We take 10 crystals of three elements and compare their mean nearest-neighbour distance, density, band gap and minimum optical phonon frequency, calculated with r2SCAN using the unnamed plane-wave code.

<table>
<tr><th>crystal</th><th>mean nearest-neighbour distance (Å)</th><th>density (g/cm³)</th><th>band gap (eV)</th><th>min. optical phonon at Γ (cm⁻¹)</th></tr>
<tr><td>Ta3NbC4 (Pm-3m)</td><td>2.234</td><td>12.7</td><td>0.000</td><td>150</td></tr>
<tr><td>Al6WMo (P4/mmm)</td><td>2.682</td><td>6.1</td><td>0.000</td><td>114</td></tr>
<tr><td>Al3CoCu (P3m1)</td><td>2.411</td><td>4.9</td><td>0.000</td><td>187</td></tr>
<tr><td>HfMoN (P3m1)</td><td>2.163</td><td>11.7</td><td>0.000</td><td>129</td></tr>
<tr><td>TiNi2B (Heusler)</td><td>2.379</td><td>7.1</td><td>0.000</td><td>112</td></tr>
<tr><td>Zr3Ni3Sb4 (I-43d)</td><td>2.608</td><td>8.3</td><td>0.552</td><td>94</td></tr>
<tr><td>K2GeAs2 (Ibam)</td><td>2.840</td><td>3.2</td><td>1.135</td><td>66</td></tr>
<tr><td>Ga5As3P2 (R3m)</td><td>2.400</td><td>4.9</td><td>1.349</td><td>49</td></tr>
<tr><td>CdSeO4 (Cmcm)</td><td>1.744</td><td>4.9</td><td>2.669</td><td>56</td></tr>
<tr><td>SrHfO3 (R-3c)</td><td>2.170</td><td>7.6</td><td>4.723</td><td>−32</td></tr>
</table>

On the whole, the crystals with a higher minimum optical phonon frequency are the ones with a smaller band gap. Compare CdSeO4 and Ga5As3P2. The minimum optical phonon frequency of CdSeO4 is higher (56 cm⁻¹ against 49 cm⁻¹), but its band gap is larger (2.669 eV against 1.349 eV). The minimum optical phonon frequency spans from SrHfO3, at −32 cm⁻¹, to Al3CoCu, at 187 cm⁻¹. In this table, a negative phonon frequency stands for an imaginary one. An imaginary frequency means the structure is not stable in this form.